Crystals of space group I4/mmm compared by density, basal-plane Drude plasma energy and basal-plane product of resistivity and mean free path

For 18 crystals of space group I4/mmm, the density, basal-plane Drude plasma energy and basal-plane product of resistivity and mean free path below were calculated with r2SCAN in the unnamed code.

```
crystal	density (g/cm³)	basal-plane Drude plasma energy (eV)	basal-plane product of resistivity and mean free path (×10⁻¹⁶ Ω m²)
LaN2	6.4	4.666	12.55
HfAl3	6.3	5.145	14.86
V2Al	5.1	4.828	7.75
NbRu2	10.8	6.780	6.97
LaRh2Ge2	8.7	3.241	23.24
Ti3Pd2	7.4	4.093	9.54
W2Si3	11.0	5.600	8.64
AgPt2	17.4	6.722	5.87
LaAu2Ge2	10.8	4.742	19.23
TiNb2CN2	7.1	8.820	5.38
HfAu2	17.3	3.332	17.75
VNi3	8.7	3.898	12.49
Ag3Au	12.5	8.319	9.85
TaAu2	18.4	4.316	13.54
LiCu2P2	4.6	4.840	17.57
Zr2TiN3	6.6	8.007	6.31
LaRu2Ge2	8.6	3.201	26.31
Cu3Pd	10.0	7.032	9.22
```

The density is highest for TaAu2 (18.4 g/cm³) and lowest for LiCu2P2 (4.6 g/cm³). The density does not follow the basal-plane Drude plasma energy in any clear way here.